# Distance to the site's neighbours and change in volume per atom of zirconium-doped crystals

The table lists the distance to the site's neighbours and change in volume per atom of 8 zirconium-doped crystals, calculated with r2SCAN+D3(BJ) in VASP 6.6.1.

| crystal | crystal structure | defect | mean distance to neighbours (Å) | change in volume (%) |
|---|---|---|---|---|
| TiSn2S6 | P-3m1 | Zr-doped, cell of 36 atoms | 2.5638 | 0.07 |
| Hf3SeS5 | P3m1 | Zr-doped, cell of 36 atoms | 2.6117 | 0.15 |
| TiS3 | P2_1/m | Zr-doped, cell of 32 atoms | 2.6139 | 1.81 |
| InSe | P6_3/mmc | Zr-doped, cell of 32 atoms | 2.6780 | -0.63 |
| Hf2Se3S | P3m1 | Zr-doped, cell of 24 atoms | 2.6781 | 0.26 |
| AgBiSCl2 | Cmcm | Zr-doped, cell of 30 atoms | 2.7117 | -1.74 |
| Hf4Te3Se3S2 | P3m1 | Zr-doped, cell of 36 atoms | 2.7825 | 0.12 |
| Ta2Se | P4/nmm | Zr-doped, cell of 24 atoms | 3.0505 | 0.67 |

Among the entries, the largest change in volume per atom belongs to Zr-doped TiS3, at 1.81 %, and the smallest to Zr-doped AgBiSCl2, at -1.74 %. The change in volume per atom shows no systematic dependence on the distance to the site's neighbours among these crystals. With almost equal distance to the site's neighbours, 2.6117 Å for Zr-doped Hf3SeS5 and 2.6139 Å for Zr-doped TiS3, the two crystals still differ markedly in change in volume per atom, at 0.15 % and 1.81 %.